Calculated density and volume per atom for crystals that contain silver

The table lists 9 crystals that contain silver with their density and volume per atom. All values were calculated with AM05 in SIESTA.

| crystal | structure | density (g/cm³) | volume per atom (Å³) |
|---|---|---|---|
| RbAgB2F8 | Amm2 | 3.16 | 16.082 |
| Mg2InAgS4 | I-42m | 3.48 | 23.831 |
| Sr2GaAgO4 | P4/mmm | 5.64 | 15.342 |
| AgAuS | Pnma | 9.56 | 19.498 |
| In2Cu3Ag3 | Pmm2 | 9.62 | 16.052 |
| AgBi2 | R-3m | 11.06 | 26.322 |
| Ag2Au3Sn | C2/m | 14.38 | 17.812 |
| AgAu | R-3m | 15.08 | 16.786 |
| AgPt | WC type | 16.06 | 15.666 |

The table gives no sign of a clear link between the volume per atom and the density. The density of a crystal follows from two quantities. One is the mean atomic mass, the other the volume per atom. Their quotient, in u per Å³, times 1.6605 gives g/cm³. The volume per atom reaches its maximum for AgBi2 and its minimum for Sr2GaAgO4. The two values are 26.322 Å³ and 15.342 Å³.